**Minimum direct gaps of crystals that contain hafnium**

This table gives minimum direct gaps for 7 crystals that contain hafnium. The values are not measured. They were calculated with r2SCAN, using VASP. The crystal structures were relaxed beforehand with a different method, PBEsol. Unlike the other columns, the mean atomic mass is fixed by the formula and needs no calculation.

| crystal | structure | minimum direct gap (eV) | mean atomic mass (u) |
|---|---|---|---|
| Zr2HfTiO8 | P-4m2 | 2.7 | 45 |
| SrHfC3N6 | R3 | 4.1 | 35 |
| HfTiO4 | Pmn2_1 | 4.0 | 48 |
| BaHfS3 | P4mm | 1.4 | 82 |
| HfO2 | P4_2/mnm | 4.5 | 70 |
| Ba2Hf7O16 | R-3 | 4.8 | 71 |
| Hf4SnO10 | C2/m | 3.3 | 66 |

Knowing the mean atomic mass of a crystal in this table does not tell us much about its minimum direct gap. Among these crystals, the minimum direct gap ranges from 1.4 eV for BaHfS3 to 4.8 eV for Ba2Hf7O16.